## Exercise: defect formation energy and density of states near the Fermi level for point defects in crystals that contain thallium

This exercise uses 10 point defects in crystals that contain thallium. Their defect formation energy and density of states near the Fermi level come from calculations with PBEsol in GPAW 26.7.0.

```json
[
  {"crystal": "Y3TlP4", "crystal structure": "Pm-3m", "defect": "Y vacancy, cell of 31 atoms", "defect formation energy (eV)": 5.4, "DOS within 0.4 eV of the Fermi level (states/eV per atom)": 0.25},
  {"crystal": "Ti3TlC", "crystal structure": "Pm-3m", "defect": "Tl vacancy, cell of 34 atoms", "defect formation energy (eV)": 3.6, "DOS within 0.4 eV of the Fermi level (states/eV per atom)": 0.83},
  {"crystal": "MgTl", "crystal structure": "CsCl type", "defect": "C interstitial, cell of 33 atoms", "defect formation energy (eV)": 2.8, "DOS within 0.4 eV of the Fermi level (states/eV per atom)": 0.39},
  {"crystal": "Ba2LaTlCu2O7", "crystal structure": "Pmm2", "defect": "O vacancy (site 4 of 4), cell of 25 atoms", "defect formation energy (eV)": 2.3, "DOS within 0.4 eV of the Fermi level (states/eV per atom)": 0.21},
  {"crystal": "Na6TlBi", "crystal structure": "R-3m", "defect": "Bi vacancy, cell of 31 atoms", "defect formation energy (eV)": 1.8, "DOS within 0.4 eV of the Fermi level (states/eV per atom)": 0.40},
  {"crystal": "TlSbPBr", "crystal structure": "R3m", "defect": "Sb vacancy, cell of 27 atoms", "defect formation energy (eV)": 1.5, "DOS within 0.4 eV of the Fermi level (states/eV per atom)": 0.25},
  {"crystal": "Li5Tl2", "crystal structure": "R-3m", "defect": "Li vacancy (site 1 of 3), cell of 27 atoms", "defect formation energy (eV)": 0.8, "DOS within 0.4 eV of the Fermi level (states/eV per atom)": 0.36},
  {"crystal": "TlNi2S2", "crystal structure": "I4/mmm", "defect": "B interstitial, cell of 26 atoms", "defect formation energy (eV)": 0.8, "DOS within 0.4 eV of the Fermi level (states/eV per atom)": 0.75},
  {"crystal": "TlCu2Te2", "crystal structure": "I4/mmm", "defect": "Tl vacancy, cell of 24 atoms", "defect formation energy (eV)": 0.5, "DOS within 0.4 eV of the Fermi level (states/eV per atom)": 0.38},
  {"crystal": "TlAuP2", "crystal structure": "R3m", "defect": "P-on-Tl antisite, cell of 28 atoms", "defect formation energy (eV)": -1.6, "DOS within 0.4 eV of the Fermi level (states/eV per atom)": 0.50}
]
```

The Y vacancy in Y3TlP4 has the highest defect formation energy in the table, 5.4 eV. The lowest defect formation energy belongs to the P-on-Tl antisite in TlAuP2, with -1.6 eV. In this table, knowing the density of states near the Fermi level does not tell us much about the defect formation energy. Each defect is neutral. Its energy assumes that atoms are exchanged with the pure elements.